# A look at maximum gap near the Fermi level and maximum shift of a host atom in point defects in crystals that contain indium

Here are 9 point defects in crystals that contain indium, each with its maximum gap near the Fermi level and maximum shift of a host atom. The numbers come from calculations with PBEsol, run in Quantum ESPRESSO 7.5.

```
crystal    crystal structure                                                                 defect  max. gap near the Fermi level (eV)  max. shift of a host atom (Å)
GaIn3P4                P-43m                                    In-on-Ga antisite, cell of 32 atoms                                0.79                           0.15
Al3InAs3P               Amm2                                    As-on-In antisite, cell of 32 atoms                                0.28                           0.01
In4SbP3                I-42m                                       H interstitial, cell of 33 atoms                                0.22                           0.57
InTlS2                  R-3m                                    In-on-Tl antisite, cell of 28 atoms                                0.30                           0.01
GaInP2                  P3m1                    P vacancy (next to 3 Ga and 1 In), cell of 35 atoms                                0.25                           0.85
InAlN2                    Cm  In vacancy, +1% biaxial strain in the (10-10) plane, cell of 31 atoms                                0.47                           0.27
InP              zinc blende                                       P interstitial, cell of 33 atoms                                0.53                           0.89
Ga4InN5                  I-4                    N vacancy (next to 3 Ga and 1 In), cell of 29 atoms                                1.92                           0.30
ScGa2InO6              P-3m1                                      Sc interstitial, cell of 31 atoms                                1.71                           0.41
```

The maximum gap near the Fermi level and the maximum shift of a host atom do not follow each other in any obvious way.